We ran PET-OMAD-S calculations in UPET for 12 crystals of space group P6/mmm and report their volume per atom, elastic constant C11 and minimum optical phonon frequency in the following table.

| crystal | volume per atom (Å³) | C11 (GPa) | min. optical phonon at Γ (cm⁻¹) |
|---|---|---|---|
| TaMo2B6 | 8.8 | 556.62 | 90 |
| TaB2 | 9.0 | 521.35 | 389 |
| LuB2 | 10.9 | 406.83 | 236 |
| ReMoO6 | 14.7 | 371.54 | -108 |
| TaGa2 | 15.7 | 141.84 | 79 |
| TaAl2 | 15.9 | 191.78 | 85 |
| Zn2Cd | 16.8 | 93.57 | 42 |
| LaH2Cl | 20.1 | 78.79 | -49 |
| LaMg3Si2 | 21.5 | 75.37 | 18 |
| InAg | 22.1 | 107.09 | 16 |
| NaHg2 | 23.3 | 60.00 | 35 |
| LaHg2 | 25.1 | 116.65 | 44 |

The highest elastic constant C11 belongs to TaMo2B6, at 556.62 GPa. The lowest belongs to NaHg2, at 60.00 GPa. In most cases, the crystal with the higher elastic constant C11 has the smaller volume per atom. Compare LaHg2 and LaH2Cl: LaHg2 has a higher elastic constant C11, 116.65 GPa against 78.79 GPa, and still its volume per atom of 25.1 Å³ is larger than the 20.1 Å³ of LaH2Cl. Splitting the table helps here: 3 crystals contain boron, with a mean elastic constant C11 of 494.93 GPa, while the other crystals average 137.40 GPa. In the phonon table, negative frequencies are how the code reports imaginary frequencies. An imaginary frequency means the structure is not stable in this form.